Crystals that contain oxygen and their minimum direct gaps

For 10 crystals that contain oxygen, the table gives the minimum direct gaps. The calculations used vdW-DF-cx as implemented in SIESTA 5.4.2. We took the structures from earlier relaxations with HSE06. The mean atomic mass needs no calculation. It follows from the formula.

| crystal | structure | mean atomic mass (u) | minimum direct gap (eV) |
|---|---|---|---|
| Zr2HfTiO8 | Cmm2 | 44.7 | 2.662 |
| BiFeO3 | R3c | 62.6 | 0.887 |
| Ga2O3 | Pbcn | 37.5 | 2.721 |
| Rb2KNb3O9 | P3m1 | 42.2 | 2.806 |
| La2MgGeO6 | R-3 | 47.1 | 4.554 |
| HfO2 | Pca2_1 | 70.2 | 4.512 |
| SnPbO3 | I4/mcm | 74.8 | 1.894 |
| TiO2 | Pnma | 26.6 | 2.679 |
| Zr2TiSiO8 | Cmm2 | 32.2 | 2.190 |
| Ta3NbO10 | Cm | 56.8 | 1.859 |

We find no clear link between the minimum direct gap and the mean atomic mass here. Although La2MgGeO6 and HfO2 have similar minimum direct gaps, 4.554 eV and 4.512 eV, their mean atomic masses of 47.1 u and 70.2 u are clearly different.